**Calculated surface energy and work function of films that contain tin**

For 13 films that contain tin, this entry gives surface energy and work function as obtained from PBEsol calculations in the unnamed plane-wave code.

```
crystal,crystal structure,film,surface energy (J/m²),work function (eV)
Pd3Sn(311),Cu3Au type,7.2 Å,1.69,4.7
IrSnSe(001),P2_1/c,8.9 Å,1.12,4.8
Ni3Sn3Bi(010),Cm,6.1 Å,1.11,4.4
CoCuSn2(10-10),P-3m1,10.3 Å,1.25,4.3
MgNi2Sn(110),Heusler,12.9 Å,1.17,4.2
HfSn2(0001),P6_222,5.1 Å,1.24,3.9
CuAu2Sn3(10-10),P-3m1,7.4 Å,0.81,4.3
Ni3Sn2(100),Pnma,14.1 Å,1.61,4.6
HgSnPb2(010),Cm,6.8 Å,0.33,3.8
SnTeSe(11-20),P3m1,4.1 Å,0.39,4.7
CuAgSn(001),I4/mmm,19.9 Å,0.87,4.6
GeSn2C(10-10),P6_3mc,10.1 Å,0.60,4.6
Cu2AgSn(100),Pmn2_1,4.4 Å,0.94,4.6
```

In this set the work function is largest for IrSnSe(001) (4.8 eV) and smallest for HgSnPb2(010) (3.8 eV). No clear relation between surface energy and work function appears in this table.